Table of gap between filled and empty levels and maximum atomic spin moment for point defects in crystals that contain zirconium

Below are the gap between filled and empty levels and maximum atomic spin moment of 9 point defects in crystals that contain zirconium, all calculated with r2SCAN+D3(BJ) in the unnamed code.

| crystal | crystal structure | defect | gap between filled and empty levels (eV) | max. spin moment of an atom (μB) |
|---|---|---|---|---|
| ZrHfO4 | P-4m2 | 25% Y | 0.0 | 0.081 |
| SrZrO3 | Pnma | In-doped, cell of 40 atoms | 0.0 | 0.126 |
| Ba2ZrSnO6 | P4/mmm | Ba vacancy, cell of 29 atoms | 0.0 | 0.158 |
| ZrI2Cl2 | P2/c | Cl vacancy, cell of 29 atoms | 0.5 | 0.455 |
| Zr3HfO8 | P-4m2 | Nb-doped, cell of 48 atoms | 0.4 | 0.466 |
| Sr2ZrHfO6 | I4/m | N-doped, cell of 30 atoms | 0.0 | 0.634 |
| ZrO2 | rutile | N-doped, cell of 24 atoms | 1.4 | 0.655 |
| Ba2ZrO4 | I4/mmm | V-doped, cell of 35 atoms | 1.1 | 0.835 |
| ZrSiO4 | I4_1/amd | V-doped, cell of 48 atoms | 1.4 | 0.964 |

In terms of maximum atomic spin moment, the range runs from 0.081 μB for ZrHfO4 with 25% Y up to 0.964 μB for V-doped ZrSiO4. Broadly speaking, a crystal with a larger maximum atomic spin moment also has a larger gap between filled and empty levels, but the pattern is not strict. Compare N-doped Sr2ZrHfO6 with the Cl vacancy in ZrI2Cl2. The maximum atomic spin moment of N-doped Sr2ZrHfO6 is larger (0.634 μB against 0.455 μB), and still its gap between filled and empty levels of 0.0 eV is smaller than that of the Cl vacancy in ZrI2Cl2, which is 0.5 eV.